The table below contains 8 crystals of 5 elements, together with their effective hole mass, minimum direct gap, effective electron mass and mean nearest-neighbour distance as calculated in VASP 6.6.1 with PBEsol.

```
crystal,structure,hole mass (mₑ),minimum direct gap (eV),electron mass (mₑ),mean nearest-neighbour distance (Å)
CuAgHgSiS4,I-4,0.29,0.393,0.113,2.2604
Al5Ga2InSb2As6,Pm,0.29,0.558,0.068,2.4910
MgCdCu4Si2Se8,Pm,0.28,0.592,0.094,2.3607
ZnAu2SiSe2S2,C2,0.64,0.795,0.180,2.2860
SrCaZrSnO6,P4/mmm,1.41,2.389,0.368,2.1968
RbCdH2I3O,Cc,0.81,2.595,0.302,2.0989
YTaNbInO8,P2,1.84,3.467,1.857,1.9625
NaLiHf4Bi2O12,Pm,0.93,3.607,0.865,2.1033
```

As a general tendency, the mean nearest-neighbour distance is smaller where the effective electron mass is larger. An exception is found in ZnAu2SiSe2S2 and CuAgHgSiS4: although the effective electron mass of ZnAu2SiSe2S2 is larger (0.180 mₑ against 0.113 mₑ), its mean nearest-neighbour distance is larger than that of CuAgHgSiS4 (2.2860 Å against 2.2604 Å). The mean nearest-neighbour distance is largest for Al5Ga2InSb2As6, at 2.4910 Å, and smallest for YTaNbInO8, at 1.9625 Å.